The table below lists the density of states near the Fermi level and substitution energy of 11 platinum-doped crystals. All values were calculated with HSE06 in the unnamed plane-wave code.

```
crystal	crystal structure	defect	DOS within 0.4 eV of the Fermi level (states/eV per atom)	substitution energy (eV)
CaAl8Au4Si	P4mm	Pt-doped, cell of 28 atoms	0.246	-1.4
Pd2Si	P-62m	Pt-doped, cell of 27 atoms	0.173	-0.1
TiCo2	cubic Laves	Pt-doped, cell of 24 atoms	0.887	-1.4
IrO2	rutile	Pt-doped, cell of 24 atoms	0.346	1.0
InPd3	I4/mmm	Pt-doped, cell of 32 atoms	0.295	0.2
CuPd	CsCl type	Pt-doped, cell of 32 atoms	0.403	0.8
In3Pd2	P-3m1	Pt-doped, cell of 30 atoms	0.232	0.0
TiSi	Pnma	Pt-doped, cell of 32 atoms	0.361	0.4
TaPd3	I4/mmm	Pt-doped, cell of 36 atoms	0.277	-0.5
Ni2Ge	P6_3/mmc	Pt-doped, cell of 36 atoms	0.390	-0.2
In	I4/mmm	Pt-doped, cell of 32 atoms	0.405	-0.7
```

At the top end, the density of states near the Fermi level of Pt-doped TiCo2 was 0.887 states/eV per atom. At the bottom end was Pt-doped Pd2Si, with a density of states near the Fermi level of 0.173 states/eV per atom. The density of states near the Fermi level and the substitution energy did not appear to be related in any clear way. For Pt-doped CuPd and Pt-doped In, the density of states near the Fermi level was nearly equal, 0.403 states/eV per atom against 0.405 states/eV per atom, yet the substitution energy differed clearly, 0.8 eV against −0.7 eV. Splitting the table into the 5 crystals that contain palladium and the rest gave a mean density of states near the Fermi level of 0.276 states/eV per atom for the first group and 0.439 states/eV per atom for the second.

The defect energies were for neutral defects, with atoms exchanged with the pure elements.